For this exercise we took 16 point defects in crystals that contain tin and calculated their maximum shift of a host atom and defect formation energy with SevenNet-0+D3(BJ), using SevenNet 0.13.0. The results are in the table.

| crystal | crystal structure | defect | max. shift of a host atom (Å) | defect formation energy (eV) |
|---|---|---|---|---|
| Cs2SnCl6 | Fm-3m | Cl vacancy, cell of 35 atoms | 0.25 | 1.725 |
| MgZn2Sn3O6 | Pm | O interstitial, cell of 25 atoms | 1.73 | -2.927 |
| HfSnSe4 | P-3m1 | Cu interstitial, cell of 25 atoms | 0.23 | 0.207 |
| HfSnO4 | Cm | O vacancy (site 2 of 8), cell of 35 atoms | 0.35 | 5.621 |
| SnS2 | CdI2 type | S-on-Sn antisite, cell of 27 atoms | 0.09 | 1.472 |
| SnSe2 | CdI2 type | Cu interstitial, cell of 28 atoms | 0.29 | 0.344 |
| SnSeS | P2_1/m | Se interstitial, +1.6% biaxial strain in the (100) plane, cell of 25 atoms | 0.83 | 0.815 |
| GeSnSe3S | P3m1 | S vacancy, cell of 23 atoms | 1.19 | 1.481 |
| Al2CdSnO6 | P-3m1 | O vacancy (next to 1 Al), cell of 29 atoms | 0.74 | 2.474 |
| ZnSnO3 | R32 | O vacancy (site 1 of 2), cell of 39 atoms | 0.25 | 3.781 |
| TiSnSe4 | P3m1 | Sn vacancy, cell of 23 atoms | 1.36 | 2.356 |
| TiSn2Se2S4 | P3m1 | Ti interstitial, cell of 37 atoms | 0.17 | -2.811 |
| MgSn3O4 | P2_1/m | O vacancy (site 1 of 4), cell of 31 atoms | 0.25 | 3.635 |
| Pt2SnS6 | P-3m1 | S-on-Sn antisite, cell of 36 atoms | 0.06 | 2.803 |
| Zr2Sn2Se3S5 | Cm | Se-on-Sn antisite (next to 4 S and 2 Se), cell of 24 atoms | 0.07 | 2.054 |
| Sn4Se3S5 | Cm | S vacancy (site 2 of 3), cell of 23 atoms | 0.35 | 1.476 |

We also compared the defect formation energy with the maximum shift of a host atom, but in this table the two showed no clear relation. Of all the crystals, the O interstitial in MgZn2Sn3O6 had the largest maximum shift of a host atom (1.73 Å), while the S-on-Sn antisite in Pt2SnS6 had the smallest (0.06 Å). We compared the S vacancy in GeSnSe3S and the S vacancy in Sn4Se3S5, which had nearly the same defect formation energy: 1.481 eV and 1.476 eV. Their maximum shift of a host atom came out clearly different, at 1.19 Å and 0.35 Å. Each defect was neutral, and each defect energy was taken relative to the pure elements with which atoms were exchanged.